## Results for crystals of space group Pm that contain nitrogen: shear modulus, transverse speed of sound and minimum optical phonon frequency

With SevenNet-0 in SevenNet 0.13.0, the shear modulus, transverse speed of sound and minimum optical phonon frequency were calculated for 7 crystals of space group Pm that contain nitrogen, and the table collects the results.

| crystal | shear modulus (GPa) | transverse speed of sound (km/s) | min. optical phonon at Γ (cm⁻¹) |
|---|---|---|---|
| GeSn2N4 | 36.99 | 2.59 | 37.86 |
| Hf5GeN8 | 43.06 | 2.27 | 70.53 |
| Al5B3N8 | 105.62 | 5.67 | 139.56 |
| Si3Ge2SnN8 | 68.97 | 3.94 | 87.54 |
| Hf2GeN4 | 43.12 | 2.36 | 59.82 |
| GeSn5N8 | 35.08 | 2.51 | 55.17 |
| HfSi5N8 | 62.96 | 3.79 | 64.92 |

As a tendency, crystals whose shear modulus is higher also have a higher minimum optical phonon frequency. An exception is GeSn2N4: its shear modulus is higher than that of GeSn5N8 (36.99 GPa against 35.08 GPa), yet its minimum optical phonon frequency is lower (37.86 cm⁻¹ against 55.17 cm⁻¹). In the table, the highest minimum optical phonon frequency belongs to Al5B3N8 (139.56 cm⁻¹) and the lowest minimum optical phonon frequency to GeSn2N4 (37.86 cm⁻¹).